For 8 films that contain gallium we list here the electron affinity and band gap, which were obtained from calculations with HSE06@PBE, carried out in GPAW. It should be said that the structures were not relaxed in these calculations but had been relaxed beforehand with r2SCAN.

```json
[
  {"crystal": "GaBN2(11-20)", "crystal structure": "P3m1", "film": "7.2 Å", "electron affinity (eV)": 2.8, "band gap (eV)": 3.3},
  {"crystal": "AlGa2N3(100)", "crystal structure": "Imm2", "film": "6.3 Å", "electron affinity (eV)": 3.5, "band gap (eV)": 3.1},
  {"crystal": "AlGaAsP(11-20)", "crystal structure": "P3m1", "film": "9.8 Å", "electron affinity (eV)": 3.6, "band gap (eV)": 2.0},
  {"crystal": "AlGa2As2P(010)", "crystal structure": "Imm2", "film": "7.9 Å", "electron affinity (eV)": 3.8, "band gap (eV)": 1.8},
  {"crystal": "Al2GaAs3(11-20)", "crystal structure": "P3m1", "film": "8.0 Å", "electron affinity (eV)": 3.8, "band gap (eV)": 1.8},
  {"crystal": "GaAlAs2(11-20)", "crystal structure": "R3m", "film": "12.2 Å", "electron affinity (eV)": 3.9, "band gap (eV)": 1.6},
  {"crystal": "GaAlP2(11-20)", "crystal structure": "P3m1", "film": "5.8 Å", "electron affinity (eV)": 4.3, "band gap (eV)": 1.9},
  {"crystal": "GaInAg2Se4(100)", "crystal structure": "I-4", "film": "9.0 Å", "electron affinity (eV)": 4.8, "band gap (eV)": 1.5}
]
```

The band gap broadly moves against the electron affinity, so that crystals whose electron affinity is larger tend to have a band gap that is smaller. The tendency does not hold everywhere. Compared with AlGa2As2P(010), GaAlP2(11-20) has the larger electron affinity (4.3 eV against 3.8 eV) but a band gap that is larger, 1.9 eV against 1.8 eV.